**Net spin moments per atom for a set of crystals that contain niobium**

Calculated net spin moments per atom are given for 12 crystals that contain niobium, using LDA as implemented in SIESTA. Before the present calculations, each structure was relaxed with PBEsol. Unlike the other columns, the mean atomic mass comes from the formula alone.

```
crystal        structure  mean atomic mass (u)  net moment per atom (μB)
Ta2NbCr3C6          Pmmm                  56.9                     0.439
TaNbCrN3            P3m1                  61.3                     0.332
NbVO4                 Cm                  34.6                     0.286
NbCrSi4N6          P-3m1                  28.4                     0.268
HfNbV2O8              P2                  41.8                     0.246
HfNb2VO8            P2/m                  45.3                     0.210
HfTiNbVO8             Pm                  41.5                     0.163
Nb4VN5              I4/m                  49.3                     0.117
Ti2TaNbO8           Pnc2                  41.5                     0.001
NbMoO5              Amm2                  38.4                     0.000
NbCoCu              Imma                  71.8                     0.000
Sc2TaNbFe2Ru2       P4mm                  84.7                     0.000
```

For HfNbV2O8 and Ti2TaNbO8, the mean atomic masses almost coincide at 41.8 u and 41.5 u, while the net spin moments per atom are 0.246 μB and 0.001 μB. Within this table, mean atomic mass gives little indication of net spin moment per atom. Crystals that contain chromium (3 in total) have a mean net spin moment per atom of 0.346 μB, against 0.114 μB for the others.